The table below lists the distance to the site's neighbours, maximum gap near the Fermi level and change in volume per atom of 12 point defects in crystals that contain titanium, all calculated with r2SCAN in the unnamed plane-wave code.

| crystal | crystal structure | defect | mean distance to neighbours (Å) | max. gap near the Fermi level (eV) | change in volume (%) |
|---|---|---|---|---|---|
| Sr2TiO4 | I4/mmm | 12.5% Se | 3.003 | 2.2 | 28.4 |
| PbTiO3 | P4mm | Ge-doped, cell of 40 atoms | 2.570 | 1.9 | 0.3 |
| MgTiO3 | R-3 | Li-doped, cell of 40 atoms | 2.163 | 4.0 | 0.2 |
| CaTiGeO5 | C2/c | In-doped, cell of 32 atoms | 2.129 | 3.3 | 3.0 |
| TiNiO3 | R-3 | 12.5% Fe | 2.082 | 1.6 | 0.4 |
| BaTiO3 | Amm2 | Sn-doped, cell of 40 atoms | 2.075 | 2.8 | 0.8 |
| SrTiO3 | I4/mcm | C-doped, cell of 40 atoms | 2.073 | 1.3 | 1.8 |
| ThTi2O6 | C2/c | Hf-doped, cell of 36 atoms | 2.067 | 3.7 | 1.4 |
| TiAl2O5 | Cmcm | Sn-doped, cell of 48 atoms | 2.036 | 3.5 | 2.5 |
| HfTiO4 | Pmc2_1 | Zr-doped, cell of 24 atoms | 2.028 | 3.2 | 0.2 |
| TiO2 | I4_1/amd | 25% Pd | 1.985 | 1.4 | 1.1 |
| TiSiN2O | Cc | Ge-doped, cell of 30 atoms | 1.808 | 2.9 | 1.5 |

Of all the crystals listed, Li-doped MgTiO3 has the largest maximum gap near the Fermi level, 4.0 eV, while C-doped SrTiO3 has the smallest, 1.3 eV. The maximum gap near the Fermi level and the change in volume per atom do not seem to follow each other here in any clear way.